Calculated mean nearest-neighbour distance and band gap for films with (11-20) faces that contain sulfur

Below are the mean nearest-neighbour distance and band gap of 12 films with (11-20) faces that contain sulfur. None of these numbers are measured. They come from PBE calculations done in VASP 6.6.1.

| crystal | crystal structure | film | mean nearest-neighbour distance (Å) | band gap (eV) |
|---|---|---|---|---|
| Cd2SeS(11-20) | R-3m | 6.0 Å | 2.7357 | 0.000 |
| Mn2TeS(11-20) | R3m | 8.3 Å | 2.4622 | 0.000 |
| GeSnTeS(11-20) | R3m | 8.3 Å | 2.6081 | 0.884 |
| La2Se2S(11-20) | P-6m2 | 4.6 Å | 2.8199 | 1.159 |
| Cd2TeS(11-20) | R3m | 6.7 Å | 2.5956 | 1.494 |
| ZnCdSeS(11-20) | R3m | 8.2 Å | 2.4148 | 1.707 |
| ScAgS2(11-20) | R3m | 7.5 Å | 2.4356 | 1.801 |
| Cd3SeS2(11-20) | P3m1 | 4.3 Å | 2.5065 | 2.030 |
| Zn5Te2Se2S(11-20) | R3m | 4.1 Å | 2.4106 | 2.444 |
| MgZn3SeS3(11-20) | R3m | 5.9 Å | 2.3308 | 2.559 |
| MgZn4S5(11-20) | R3m | 5.8 Å | 2.3073 | 2.725 |
| Zn5SeS4(11-20) | R3m | 3.9 Å | 2.2824 | 2.735 |

The mean nearest-neighbour distance and the band gap broadly run in opposite directions here. A larger mean nearest-neighbour distance usually means a smaller band gap, though not in every case. La2Se2S(11-20) and Mn2TeS(11-20) are a case where the trend breaks. Although La2Se2S(11-20) has the larger mean nearest-neighbour distance, at 2.8199 Å versus 2.4622 Å, its band gap is larger, at 1.159 eV versus 0.000 eV. Looking at the mean nearest-neighbour distance, the range runs from 2.2824 Å for Zn5SeS4(11-20) up to 2.8199 Å for La2Se2S(11-20).